Calculated values of the maximum shift of a host atom and outward shift of the neighbours follow for 8 manganese vacancies. The method is r2SCAN, and the program is the unnamed code.

| crystal | crystal structure | defect | max. shift of a host atom (Å) | mean outward shift of neighbours (Å) |
|---|---|---|---|---|
| MnF2 | P4_2/mnm | Mn vacancy, cell of 23 atoms | 0.31 | 0.24 |
| Li2MnN2 | P-3m1 | Mn vacancy, cell of 44 atoms | 0.25 | 0.15 |
| MnSnO3 | R-3 | Mn vacancy, cell of 39 atoms | 0.22 | 0.15 |
| MnS | R-3m | Mn vacancy, cell of 27 atoms | 0.13 | 0.12 |
| Mn2ZnO6 | P-31m | Mn vacancy, cell of 26 atoms | 0.30 | 0.11 |
| MnCr2O4 | spinel | Mn vacancy (site 2 of 2), cell of 27 atoms | 0.10 | 0.10 |
| MnHgO3 | cubic perovskite | Mn vacancy, cell of 39 atoms | 0.21 | 0.09 |
| MnPt7 | Fm-3m | Mn vacancy, cell of 31 atoms | 0.03 | −0.03 |

Crystals with a larger maximum shift of a host atom mostly have a larger outward shift of the neighbours as well. The Mn vacancy in Mn2ZnO6 and the Mn vacancy in MnSnO3 run against this tendency. The Mn vacancy in Mn2ZnO6 has the larger maximum shift of a host atom, 0.30 Å against 0.22 Å, but its outward shift of the neighbours, 0.11 Å, is smaller than the 0.15 Å of the Mn vacancy in MnSnO3. The outward shift of the neighbours ranges from −0.03 Å for the Mn vacancy in MnPt7 to 0.24 Å for the Mn vacancy in MnF2.